**Longitudinal speed of sound and lattice parameter a of crystals of space group Pmm2**

VASP calculations with r2SCAN+rVV10 gave the longitudinal speed of sound and lattice parameter a of the 6 crystals of space group Pmm2 tabulated below.

| crystal | longitudinal speed of sound (km/s) | a (Å) |
|---|---|---|
| CdHgSeS | 3.421 | 4.255 |
| GaIn3As4 | 4.373 | 4.224 |
| MgCdSeS | 4.437 | 4.160 |
| AlGaBiP | 4.479 | 4.144 |
| AlGaSbP | 5.410 | 4.091 |
| Al3Ir | 5.601 | 2.887 |

The longitudinal speed of sound ranges from 3.421 km/s for CdHgSeS to 5.601 km/s for Al3Ir. Lattice parameter a and longitudinal speed of sound put the crystals in exactly opposite order. The lattice parameter a of AlGaBiP (4.144 Å) nearly matches that of AlGaSbP (4.091 Å), while the longitudinal speed of sound differs clearly, 4.479 km/s against 5.410 km/s.